# Band gap and maximum zone-centre phonon frequency without LO shift for a set of crystals that contain phosphorus

Below are band gap and maximum zone-centre phonon frequency without LO shift for 10 crystals that contain phosphorus. These are calculated values, obtained with PW91 in GPAW.

| crystal | band gap (eV) | max. phonon at Γ, no LO shift (cm⁻¹) |
|---|---|---|
| Al2GaInP4 (P3m1) | 1.06 | 431.9 |
| AlGaSbP (Pmm2) | 0.26 | 382.8 |
| AlBPN (P3m1) | 1.33 | 825.8 |
| GaInAsP (P3m1) | 0.00 | 309.5 |
| BP (wurtzite) | 1.11 | 795.8 |
| GaAlP2 (P3m1) | 1.51 | 424.8 |
| GaP (wurtzite) | 1.26 | 358.5 |
| Sr2P2CCl2 (C2/m) | 1.62 | 1275.9 |
| LaP (rock salt) | 0.00 | 159.9 |
| Ga3As2P (Imm2) | 0.51 | 347.1 |

In most cases, the crystal with the higher maximum zone-centre phonon frequency without LO shift also has the larger band gap. An exception: Al2GaInP4 has a higher maximum zone-centre phonon frequency without LO shift than GaP (431.9 cm⁻¹ against 358.5 cm⁻¹), yet its band gap of 1.06 eV is smaller than the 1.26 eV of GaP. BP is another exception. It has the higher maximum zone-centre phonon frequency without LO shift (795.8 cm⁻¹ against 424.8 cm⁻¹ for GaAlP2), but its band gap is smaller: 1.11 eV against 1.51 eV. Measured band gaps are usually larger than those from PW91.